**Calculated elastic constant C44, mean nearest-neighbour distance and elastic constant C12 of crystals that contain scandium**

Below are calculated values of the elastic constant C44, mean nearest-neighbour distance and elastic constant C12 for 9 crystals that contain scandium. The method is LDA, and the program is Quantum ESPRESSO.

```
crystal   structure  C44 (GPa)  mean nearest-neighbour distance (Å)  C12 (GPa)
ScInO3     P6_3/mmc      67.30                               2.0576        188
YScN2        P4/mmm     144.56                               2.3181        106
LaSc3N        Pm-3m      48.73                               2.4585         74
ScS       rock salt      37.14                               2.5486         34
ScPd3    Cu3Au type     105.11                               2.7606        156
ScPt3    Cu3Au type     143.22                               2.7707        190
ScPd2Sn     Heusler      71.32                               2.7841        148
ScAg      CsCl type      50.68                               2.8856         90
ScCd      CsCl type      67.23                               2.9735         76
```

The elastic constant C44 ranges from 37.14 GPa for ScS to 144.56 GPa for YScN2. The table shows a link between the two properties. A higher elastic constant C44 mostly comes with a higher elastic constant C12.

YScN2 does not fit the pattern when set beside ScInO3. Its elastic constant C44 is higher (144.56 GPa against 67.30 GPa). Its elastic constant C12 is lower (106 GPa against 188 GPa). YScN2 and ScPt3 have nearly the same elastic constant C44, 144.56 GPa and 143.22 GPa. Their elastic constant C12 differs clearly, 106 GPa against 190 GPa.